## Band gap and electron affinity calculated for films with (010) faces

Listed below are the band gap and electron affinity of 7 films with (010) faces. The values were calculated with SIESTA at the vdW-DF-cx level. Prior to these calculations, all structures were relaxed with r2SCAN.

```
crystal          crystal structure    film  band gap (eV)  electron affinity (eV)
Na2SeO4(010)                  Fddd  10.4 Å          3.355                    3.61
Al3InN4(010)                    Cm   6.4 Å          1.819                    3.74
GeSnSb2Te5(010)                 Cm   6.2 Å          0.863                    3.72
Sc4AlGaN6(010)                C2/m  13.8 Å          0.648                    2.41
CuAgS(010)                    Cmcm  13.4 Å          0.450                    4.56
GeSn2N4(010)                P2_1/m   6.6 Å          0.422                    5.29
Sc4AlN5(010)                  Immm   8.9 Å          0.346                    3.24
```

The electron affinity and the band gap of the listed crystals do not appear to be correlated in any clear way. When the crystals are divided according to whether they contain aluminium, mean electron affinities of 3.13 eV (for the 3 that do) and 4.29 eV (for the others) are obtained.